For 12 crystals of space group R-3m, we report the volume per atom and density as obtained from calculations with PBEsol, run in VASP 6.6.1.

```
crystal         volume per atom (Å³)  density (g/cm³)
K4TaInCl12                      28.3             2.86
Si7Sn                           21.3             3.07
Pt4GeSe5                        18.2            11.39
Ba3Ta2O8                        17.3             6.65
Cu3Au3Sn2                       16.5            12.81
W3Mo2                           15.6            15.84
TiW4                            15.6            16.70
SrCa2Zr2Nb2O12                  13.7             4.65
YAlIn2N4                        12.0             6.97
CrFeCo4Ge2                      11.3             8.94
Al8C3N4                         11.0             3.09
FeCo                            10.7             8.88
```

The volume per atom is largest for K4TaInCl12, with 28.3 Å³, and smallest for FeCo, with 10.7 Å³. In this table, the density and the volume per atom show no clear relation to each other. The relation used for density is a simple one: the mean atomic mass, in u, is divided by the volume per atom, in Å³, and the result is multiplied by 1.6605 to give g/cm³.

Calculations of this kind do not show whether all of these crystals can actually be made, and some of them exist only on paper.